### Maximum gap near the Fermi level, distance to the site's neighbours and change in volume per atom of silicon-doped crystals

The maximum gap near the Fermi level, distance to the site's neighbours and change in volume per atom of 7 silicon-doped crystals in this table come from PBEsol calculations in VASP 6.6.1.

| crystal | crystal structure | defect | max. gap near the Fermi level (eV) | mean distance to neighbours (Å) | change in volume (%) |
|---|---|---|---|---|---|
| Al4GaSb5 | Imm2 | Si-doped, cell of 30 atoms | 0.95 | 2.4380 | -1.8 |
| Al3Ga2InP6 | Pm | Si-doped, cell of 24 atoms | 1.07 | 2.2911 | -0.9 |
| Al3GaAsP3 | Cm | Si-doped, −1% biaxial strain in the (001) plane, cell of 32 atoms | 1.22 | 2.2998 | -0.5 |
| Al2GaN3 | Cmc2_1 | Si-doped, cell of 24 atoms | 3.31 | 1.7774 | -0.3 |
| InAlSb2 | P-4m2 | Si-doped, −2.25% biaxial strain in the (001) plane, cell of 32 atoms | 0.24 | 2.6240 | 0.7 |
| MgAlInO4 | R3m | Si-doped, cell of 28 atoms | 2.40 | 1.7716 | 1.1 |
| BPO4 | I-4 | Si-doped, cell of 48 atoms | 6.54 | 1.6891 | 4.4 |

Si-doped BPO4 has the largest maximum gap near the Fermi level in the table, 6.54 eV, and Si-doped InAlSb2 the smallest, 0.24 eV. The maximum gap near the Fermi level and the distance to the site's neighbours tend to move in opposite directions: a larger maximum gap near the Fermi level mostly comes with a smaller distance to the site's neighbours. An exception: Si-doped Al3GaAsP3 has a larger maximum gap near the Fermi level than Si-doped Al3Ga2InP6 (1.22 eV against 1.07 eV), while its distance to the site's neighbours is larger (2.2998 Å against 2.2911 Å).